**Maximum shift of a host atom, defect formation energy and outward shift of the neighbours calculated for caesium vacancies**

Calculated values of maximum shift of a host atom, defect formation energy and outward shift of the neighbours are given below for 7 caesium vacancies. All were obtained with PET-OMat-S+D3(BJ) using UPET 0.3.1.

| crystal | crystal structure | defect | max. shift of a host atom (Å) | defect formation energy (eV) | mean outward shift of neighbours (Å) |
|---|---|---|---|---|---|
| Cs2NaYF6 | Fm-3m | Cs vacancy, cell of 29 atoms | 0.08 | 6.080 | 0.050 |
| CsCdF3 | cubic perovskite | Cs vacancy, cell of 39 atoms | 0.10 | 5.735 | 0.098 |
| Cs2ScAgCl6 | Fm-3m | Cs vacancy, cell of 29 atoms | 0.11 | 5.015 | 0.039 |
| CsAuCl3 | I4/mmm | Cs vacancy, cell of 29 atoms | 0.14 | 4.858 | 0.031 |
| Cs2PdI6 | Fm-3m | Cs vacancy, cell of 35 atoms | 0.02 | 4.303 | -0.022 |
| CsGaS2 | C2/c | Cs vacancy, cell of 31 atoms | 0.30 | 3.411 | 0.022 |
| Cs3Rb3IBr2Cl3 | Cmm2 | Cs vacancy (next to 2 Br, 4 Cl, 4 Cs, 2 I and 2 Rb), cell of 35 atoms | 0.43 | 3.047 | -0.028 |

The highest defect formation energy in the table is found for the Cs vacancy in Cs2NaYF6 (6.080 eV), the lowest for the Cs vacancy in Cs3Rb3IBr2Cl3 (3.047 eV). Crystals with a larger outward shift of the neighbours tend to have a higher defect formation energy as well. An exception is formed by the Cs vacancy in CsCdF3 and the Cs vacancy in Cs2NaYF6: the outward shift of the neighbours of the Cs vacancy in CsCdF3 (0.098 Å) is larger than that of the Cs vacancy in Cs2NaYF6 (0.050 Å), yet its defect formation energy (5.735 eV) is lower than that of the Cs vacancy in Cs2NaYF6 (6.080 eV).